# Mean nearest-neighbour distance and surface energy of films with (100) faces

Each row is one of 13 films with (100) faces. The columns give the mean nearest-neighbour distance and surface energy. These are calculated values (SevenNet-0, SevenNet).

```json
[
  {"crystal": "SiGeO4(100)", "crystal structure": "Cmmm", "film": "12.3 Å", "mean nearest-neighbour distance (Å)": 1.784, "surface energy (J/m²)": 1.0},
  {"crystal": "TiO2(100)", "crystal structure": "P4_2/mnm", "film": "4.6 Å", "mean nearest-neighbour distance (Å)": 1.829, "surface energy (J/m²)": 0.5},
  {"crystal": "Y2BiO2(100)", "crystal structure": "I4/mmm", "film": "7.8 Å", "mean nearest-neighbour distance (Å)": 2.365, "surface energy (J/m²)": 0.7},
  {"crystal": "ZrHfN(100)", "crystal structure": "Cmmm", "film": "11.2 Å", "mean nearest-neighbour distance (Å)": 2.215, "surface energy (J/m²)": 1.6},
  {"crystal": "NiGe(100)", "crystal structure": "Pnma", "film": "10.8 Å", "mean nearest-neighbour distance (Å)": 2.392, "surface energy (J/m²)": 1.4},
  {"crystal": "HfSi(100)", "crystal structure": "Pnma", "film": "3.4 Å", "mean nearest-neighbour distance (Å)": 2.551, "surface energy (J/m²)": 2.3},
  {"crystal": "Sc2AlSi2(100)", "crystal structure": "P4/mbm", "film": "19.6 Å", "mean nearest-neighbour distance (Å)": 2.565, "surface energy (J/m²)": 1.4},
  {"crystal": "LaCuSeO(100)", "crystal structure": "P4/nmm", "film": "6.1 Å", "mean nearest-neighbour distance (Å)": 2.350, "surface energy (J/m²)": 0.7},
  {"crystal": "CuS2(100)", "crystal structure": "Pnnm", "film": "11.8 Å", "mean nearest-neighbour distance (Å)": 2.137, "surface energy (J/m²)": 0.3},
  {"crystal": "KAlF4(100)", "crystal structure": "I-4m2", "film": "7.3 Å", "mean nearest-neighbour distance (Å)": 1.862, "surface energy (J/m²)": 0.2},
  {"crystal": "Al2NiPt(100)", "crystal structure": "I4/mmm", "film": "6.2 Å", "mean nearest-neighbour distance (Å)": 2.532, "surface energy (J/m²)": 1.1},
  {"crystal": "NbAl3(100)", "crystal structure": "I4/mmm", "film": "9.6 Å", "mean nearest-neighbour distance (Å)": 2.716, "surface energy (J/m²)": 1.5},
  {"crystal": "TaWMo(100)", "crystal structure": "I4mm", "film": "6.4 Å", "mean nearest-neighbour distance (Å)": 2.638, "surface energy (J/m²)": 3.5}
]
```

As a rule, a larger mean nearest-neighbour distance comes with a higher surface energy. There may be exceptions. The trend is not strict. For Al2NiPt(100) the mean nearest-neighbour distance is 2.532 Å, for ZrHfN(100) it is 2.215 Å. So Al2NiPt(100) has the larger mean nearest-neighbour distance. But the surface energy of Al2NiPt(100) (1.1 J/m²) is lower than that of ZrHfN(100) (1.6 J/m²). The surface energy is highest for TaWMo(100) (3.5 J/m²) and lowest for KAlF4(100) (0.2 J/m²).